All entries are calculated values: the Poisson's ratio, transverse speed of sound, density and longitudinal speed of sound of 11 crystals of two elements, computed with PBEsol using the unnamed code.

| crystal | structure | Poisson's ratio | transverse speed of sound (km/s) | density (g/cm³) | longitudinal speed of sound (km/s) |
|---|---|---|---|---|---|
| Si4C | C2/m | 0.25 | 5.19 | 2.64 | 9.0 |
| Al3Rh | P6_3/mmc | 0.33 | 3.34 | 5.05 | 6.6 |
| CuRu5 | P-6m2 | 0.28 | 3.57 | 11.98 | 6.5 |
| NbMo2 | I4/mmm | 0.31 | 3.26 | 9.85 | 6.3 |
| PdSi | Pnma | 0.33 | 2.95 | 7.69 | 5.8 |
| Fe3Au | Cu3Au type | 0.33 | 2.59 | 11.92 | 5.1 |
| Cu5Ag3 | I4/mmm | 0.35 | 2.18 | 9.91 | 4.6 |
| PdSb | NiAs type | 0.37 | 1.93 | 9.40 | 4.2 |
| CuSn | NiAs type | 0.31 | 2.20 | 8.27 | 4.2 |
| PaN | wurtzite | 0.36 | 1.94 | 11.43 | 4.2 |
| Th2Pd | I4/mcm | 0.38 | 1.39 | 12.39 | 3.2 |

Transverse speed of sound and Poisson's ratio are negatively correlated in this set: crystals whose transverse speed of sound is higher mostly have a lower Poisson's ratio. The trend does not hold for Al3Rh and CuSn. Although the transverse speed of sound of Al3Rh, 3.34 km/s, is higher than that of CuSn, 2.20 km/s, the Poisson's ratio of Al3Rh (0.33) is higher than that of CuSn (0.31). Th2Pd and Si4C mark the two ends of the Poisson's ratio range, at 0.38 and 0.25 respectively.